**Computed electron affinity, band gap and ionisation energy of sheets that contain tellurium**

Below are the electron affinity, band gap and ionisation energy of 7 sheets that contain tellurium. These were computed, not measured. We used HSEsol as run in VASP. A prior relaxation with PBEsol supplied the crystal structures.

| crystal | electron affinity (eV) | band gap (eV) | ionisation energy (eV) |
|---|---|---|---|
| PtTe2 | 4.018 | 1.13 | 5.1 |
| Bi2TeSe2 | 4.768 | 1.60 | 6.4 |
| GeSn3TeSe4S3 | 5.415 | 0.92 | 6.3 |
| HfTeS | 4.775 | 0.80 | 5.6 |
| Sc2PbTe4 | 4.398 | 1.32 | 5.7 |
| W3Te2S4 | 3.390 | 2.08 | 5.5 |
| Sn4TeSe3 | 3.359 | 0.92 | 4.3 |

The ionisation energy ranged from 4.3 eV for Sn4TeSe3 to 6.4 eV for Bi2TeSe2. A higher ionisation energy generally went with a larger electron affinity. This was a tendency, not a strict rule. The tendency failed for Bi2TeSe2 and GeSn3TeSe4S3. Bi2TeSe2 had a higher ionisation energy (6.4 eV against 6.3 eV). But its electron affinity of 4.768 eV was smaller than the 5.415 eV of GeSn3TeSe4S3.